### Single layers and their calculated band gap, maximum atomic spin moment and ionisation energy

Below, band gap, maximum atomic spin moment and ionisation energy for 6 single layers. All of it was calculated in GPAW at the rSCAN level. We used structures already relaxed with PBEsol and did not relax them again.

| crystal | band gap (eV) | max. spin moment of an atom (μB) | ionisation energy (eV) |
|---|---|---|---|
| MnCdCl4 | 2.981 | 4.420 | 6.803 |
| MnCdBr2Cl2 | 2.829 | 4.418 | 6.699 |
| NiBr2 | 1.724 | 1.519 | 6.482 |
| CrPS4 | 1.240 | 2.734 | 6.121 |
| MnPS3 | 0.253 | 4.244 | 5.353 |
| CrGeTe3 | 0.518 | 2.958 | 5.125 |

A larger band gap usually comes with a higher ionisation energy here, with some exceptions. CrGeTe3 breaks this: its band gap is larger than that of MnPS3, 0.518 eV against 0.253 eV, yet its ionisation energy is lower, 5.125 eV against 5.353 eV.